**A table of elemental crystals with their volume per atom and density**

Each row is one of 11 elemental crystals. The volume per atom and density come from calculations with r2SCAN. The program was the unnamed code.

| crystal | structure | volume per atom (Å³) | density (g/cm³) |
|---|---|---|---|
| Cs | P4_2/mbc | 123.8 | 1.8 |
| Rb | Pm-3n | 95.7 | 1.5 |
| I | Cmce | 44.3 | 4.8 |
| Pb | Pm-3m | 33.2 | 10.4 |
| Pb | P6/mmm | 32.0 | 10.7 |
| Sn | P6/mmm | 27.5 | 7.2 |
| Si | Cmme | 25.8 | 1.8 |
| Mg | P6/mmm | 24.9 | 1.6 |
| Cu | bcc | 11.5 | 9.2 |
| Cr | R-3m | 11.3 | 7.6 |
| C | Cm | 9.3 | 2.1 |

The volume per atom says little about the density here. The two do not follow each other in any clear way. Density is the mean atomic mass divided by the volume per atom. With mass in u and volume in Å³, multiply by 1.6605 to get g/cm³. Pb (P6/mmm) has the highest density in the table, at 10.7 g/cm³. Rb has the lowest density, at 1.5 g/cm³.